**Calculated minimum direct gaps of crystals of space group Cmce**

This table contains minimum direct gaps of 7 crystals of space group Cmce. The values come from rev-vdW-DF2 calculations run in Quantum ESPRESSO 7.5. The mean atomic mass follows directly from the composition and is not a calculation result.

| crystal | minimum direct gap (eV) | mean atomic mass (u) |
|---|---|---|
| PbCl2 | 2.964 | 92.70 |
| PbI2 | 2.164 | 153.67 |
| Cl | 2.085 | 35.45 |
| Se2C | 1.983 | 56.65 |
| PbO | 1.796 | 111.60 |
| SnO | 1.673 | 67.35 |
| Br | 1.293 | 79.90 |

Sorting the entries by minimum direct gap does not produce any clear trend in mean atomic mass. The largest minimum direct gap in the table belongs to PbCl2 (2.964 eV), the smallest to Br (1.293 eV). Averaged over the 3 entries that contain lead, the minimum direct gap is 2.308 eV, compared with 1.758 eV for the rest.